# Crystals of space group P-4 that contain oxygen: density and lattice parameter c

This table holds calculated density and lattice parameter c for 6 crystals of space group P-4 that contain oxygen. The method is PBE, the program VASP.

| crystal | density (g/cm³) | c (Å) |
|---|---|---|
| TiSi3O8 | 2.03 | 7.72 |
| Si3GeO8 | 2.51 | 7.48 |
| HfSi2SnO8 | 3.27 | 8.05 |
| NaLiI6O16 | 4.46 | 6.00 |
| HfSi3O8 | 2.86 | 7.94 |
| Si3SnO8 | 2.72 | 7.85 |

NaLiI6O16 has the highest density, 4.46 g/cm³, and TiSi3O8 the lowest, 2.03 g/cm³. Here the density says little about the lattice parameter c. With PBE, calculated volumes usually exceed measured ones slightly, so densities come out slightly low.